Maximum gap near the Fermi level and maximum atomic spin moment in a set of point defects in crystals that contain aluminium

We calculated the maximum gap near the Fermi level and maximum atomic spin moment of 6 point defects in crystals that contain aluminium with optB88-vdW, using VASP. The table shows the results. The calculations used crystal structures that had been relaxed beforehand with r2SCAN.

```
crystal,crystal structure,defect,max. gap near the Fermi level (eV),max. spin moment of an atom (μB)
AlN,zinc blende,"N vacancy, cell of 53 atoms",2.80,0.029
GaAlN2,Cm,"Al interstitial, cell of 37 atoms",1.31,0.215
ScAlO3,R3c,25% Zr,4.56,0.427
Sc2AlGaO6,Cm,25% Mg,2.84,0.469
LaYAl2O6,R32,"Zr-doped, cell of 40 atoms",3.89,0.628
AlGa2N3,Imm2,"Ti-doped, cell of 30 atoms",2.78,0.729
```

Comparing the maximum atomic spin moment with the maximum gap near the Fermi level across the table reveals no clear pattern. Ti-doped AlGa2N3 has the largest maximum atomic spin moment in the table, 0.729 μB, and the N vacancy in AlN has the smallest, 0.029 μB.